Point defects in crystals that contain germanium: calculated change in volume per atom and distance to the site's neighbours

I ran LDA calculations in CP2K 2026.2 for 10 point defects in crystals that contain germanium, and the table below gives the change in volume per atom and distance to the site's neighbours that came out of them.

| crystal | crystal structure | defect | change in volume (%) | mean distance to neighbours (Å) |
|---|---|---|---|---|
| MgGeP2 | I-42d | Sb-doped, cell of 32 atoms | 2.270 | 2.57 |
| Si3Ge2C | I-4m2 | 10% Sb | 1.655 | 2.48 |
| SiGe4 | C2/m | 16.7% As | 0.985 | 2.47 |
| Ge4SnTe4S | R3m | I-doped, cell of 30 atoms | 0.560 | 3.01 |
| Si3Ge6SnPb2 | P31m | Sb-doped, cell of 36 atoms | 0.375 | 2.60 |
| GeSb2Te4 | R3m | 14.3% Mg | 0.284 | 2.84 |
| Si4Ge3Sn | Pmm2 | 12.5% P, +4.5% biaxial strain in the (010) plane | -0.092 | 2.51 |
| Cu2HgGeS4 | I-42m | Ga-doped, cell of 32 atoms | -0.634 | 2.33 |
| Ge2SnTe2Se | P3m1 | P-doped, cell of 24 atoms | -1.846 | 2.70 |
| Ge5Sn3 | P-43m | 16.7% C | -8.597 | 2.14 |

The change in volume per atom ranges from -8.597 % for Ge5Sn3 with 16.7% C up to 2.270 % for Sb-doped MgGeP2. Between the distance to the site's neighbours and the change in volume per atom I can see no clear relation in this table.